Band gap, electron affinity and ionisation energy in a set of films that contain oxygen

For 9 films that contain oxygen, the band gap, electron affinity and ionisation energy were calculated with PBE0@PBE, using GPAW, and are listed in the table. All geometries had been relaxed with LDA prior to the calculations reported here.

\begin{tabular}{lrrrrr}
\hline
crystal & crystal structure & film & band gap (eV) & electron affinity (eV) & ionisation energy (eV) \\
\hline
YTaO4(010) & P2/c & 10.7 Å & 6.92 & 2.3 & 9.220 \\
ZrHfO4(100) & Pmmn & 5.3 Å & 4.98 & 1.1 & 6.054 \\
HfO2(100) & P4\_2/nmc & 5.3 Å & 4.83 & 1.2 & 5.990 \\
InHO2(100) & Pmn2\_1 & 6.5 Å & 4.33 & 4.1 & 8.407 \\
SnSiO4(010) & Cmmm & 15.9 Å & 4.24 & 4.6 & 8.807 \\
ZrO2(010) & P2\_1/c & 7.8 Å & 4.19 & 0.9 & 5.130 \\
AlGaO3(001) & C2/m & 11.0 Å & 4.18 & 4.4 & 8.554 \\
Ta2O5(010) & Cmmm & 13.0 Å & 3.48 & 3.7 & 7.183 \\
Bi2SeO2(101) & I4/mmm & 11.0 Å & 2.81 & 2.6 & 5.449 \\
\hline
\end{tabular}

Of all entries, ZrO2(010) shows the smallest electron affinity, 0.9 eV, while SnSiO4(010) shows the largest, 4.6 eV. In most cases, a crystal whose ionisation energy is higher also has a larger electron affinity. The trend does not hold for YTaO4(010) and InHO2(100). Although YTaO4(010) has a higher ionisation energy (9.220 eV versus 8.407 eV), its electron affinity is smaller, at 2.3 eV compared with 4.1 eV. ZrHfO4(100) and Bi2SeO2(101) also run against the tendency: ZrHfO4(100) has the higher ionisation energy (6.054 eV against 5.449 eV), yet its electron affinity is smaller (1.1 eV against 2.6 eV).